Table of volume per atom, basal-plane product of resistivity and mean free path, Drude plasma energy and elastic constant C12 for crystals of space group P-3m1

The following table gives calculated values for 10 crystals of space group P-3m1: the volume per atom, basal-plane product of resistivity and mean free path, Drude plasma energy and elastic constant C12, obtained with PBEsol in the unnamed code.

<table>
<tr><th>crystal</th><th>volume per atom (Å³)</th><th>basal-plane product of resistivity and mean free path (×10⁻¹⁶ Ω m²)</th><th>Drude plasma energy (eV)</th><th>C12 (GPa)</th></tr>
<tr><td>NbMo2</td><td>15.95</td><td>7.0</td><td>8.169</td><td>172</td></tr>
<tr><td>Ga3Ag2</td><td>18.30</td><td>9.6</td><td>7.835</td><td>82</td></tr>
<tr><td>ZrHf2CN2</td><td>11.83</td><td>8.4</td><td>7.313</td><td>136</td></tr>
<tr><td>PdPtSn2</td><td>19.90</td><td>8.0</td><td>7.154</td><td>126</td></tr>
<tr><td>Ir3Si2</td><td>14.01</td><td>12.0</td><td>6.378</td><td>196</td></tr>
<tr><td>Zr2RuN3</td><td>10.87</td><td>14.1</td><td>4.886</td><td>191</td></tr>
<tr><td>TiNb2Ru3</td><td>15.04</td><td>8.1</td><td>4.785</td><td>225</td></tr>
<tr><td>TiNbC2</td><td>11.08</td><td>10.3</td><td>4.630</td><td>143</td></tr>
<tr><td>LaMg2Ge2</td><td>24.49</td><td>15.4</td><td>4.235</td><td>39</td></tr>
<tr><td>Ti2RuC2N</td><td>9.63</td><td>16.7</td><td>3.336</td><td>233</td></tr>
</table>

The elastic constant C12 ranges from 39 GPa for LaMg2Ge2 to 233 GPa for Ti2RuC2N. On the whole, the elastic constant C12 and the volume per atom move in opposite directions: where the elastic constant C12 is higher, the volume per atom is mostly smaller.

Compare TiNb2Ru3 with TiNbC2: the elastic constant C12 is higher for TiNb2Ru3 (225 GPa) than for TiNbC2 (143 GPa), while the volume per atom of TiNb2Ru3 (15.04 Å³) is larger than that of TiNbC2 (11.08 Å³). This is an exception to the tendency. Another case is NbMo2 against ZrHf2CN2. With 172 GPa, NbMo2 has a higher elastic constant C12 than ZrHf2CN2, which has 136 GPa. Even so, the volume per atom of NbMo2, 15.95 Å³, is larger than that of ZrHf2CN2, 11.83 Å³. Among the crystals, 3 contain ruthenium. Their mean elastic constant C12 is 216 GPa, while the other crystals have a mean of 128 GPa.